Band gap, mean nearest-neighbour distance and density for crystals that contain oxygen

I calculated the band gap, mean nearest-neighbour distance and density for 10 crystals that contain oxygen with optB88-vdW, using CP2K 2026.2, and list the results below. The mean atomic mass needs no calculation. I derived it from the formula of each crystal.

```
crystal        structure  band gap (eV)  mean atomic mass (u)  mean nearest-neighbour distance (Å)  density (g/cm³)
BaSrZr2O6          Fm-3m            3.2                    50                                 2.28             5.61
CdO          zinc blende            0.0                    64                                 2.22             6.29
NaNb4O5F          P4/mmm            0.0                    45                                 2.17             5.70
InAgO2              R-3m            0.2                    64                                 2.14             6.84
Sr2TiSnO6           I4/m            2.7                    44                                 2.12             5.60
TiWO4               Cmmm            0.0                    49                                 1.98             7.47
NaIO4             I4_1/a            1.4                    36                                 1.97             4.09
LiIO3               P6_3            2.5                    36                                 1.95             4.54
BaMo2Se2O11       Cmc2_1            2.2                    41                                 1.83             4.38
SnPO3               C2/m            1.8                    40                                 1.71             3.95
```

I find the largest value of mean nearest-neighbour distance for BaSrZr2O6, 2.28 Å, and the smallest for SnPO3, 1.71 Å. I see a general tendency for mean nearest-neighbour distance and mean atomic mass to increase together. The tendency does not hold for NaIO4 and BaMo2Se2O11. Although NaIO4 has the larger mean nearest-neighbour distance, 1.97 Å compared with 1.83 Å, its mean atomic mass of 36 u is lower than the 41 u of BaMo2Se2O11. With mean nearest-neighbour distance values of 1.98 Å and 1.97 Å, TiWO4 and NaIO4 are almost equal in this respect, yet their mean atomic mass differs clearly: 49 u against 36 u.